# Table of volume per atom and formation energy for crystals that contain carbon

This table contains calculated volume per atom and formation energy for 8 crystals that contain carbon. Method: rev-vdW-DF2. Program: VASP.

| crystal | structure | volume per atom (Å³) | formation energy (eV/atom) |
|---|---|---|---|
| CO2 | fluorite | 7.494 | 2.06 |
| SiGe2C3 | P3m1 | 12.309 | 0.82 |
| SiGe8C7 | P3m1 | 13.772 | 0.75 |
| Ge2SnC3 | P3m1 | 13.820 | 0.82 |
| HfC | P3m1 | 14.178 | 0.33 |
| ZrSi4Ge2C3 | R3m | 14.354 | 0.04 |
| NbSiSnC | Pmm2 | 16.962 | 0.48 |
| Hf4Ge3Pb4C5 | P3m1 | 20.916 | 0.63 |

Of all entries, CO2 has the highest formation energy, 2.06 eV/atom, and ZrSi4Ge2C3 the lowest formation energy, 0.04 eV/atom. Where the formation energy is higher, the volume per atom is mostly smaller. Against the trend, Hf4Ge3Pb4C5, although its formation energy (0.63 eV/atom) is higher than that of HfC (0.33 eV/atom), has a volume per atom of 20.916 Å³, which is larger than the 14.178 Å³ of HfC.

Some of these crystals exist only on paper, and calculations of this kind do not show which of them can be made.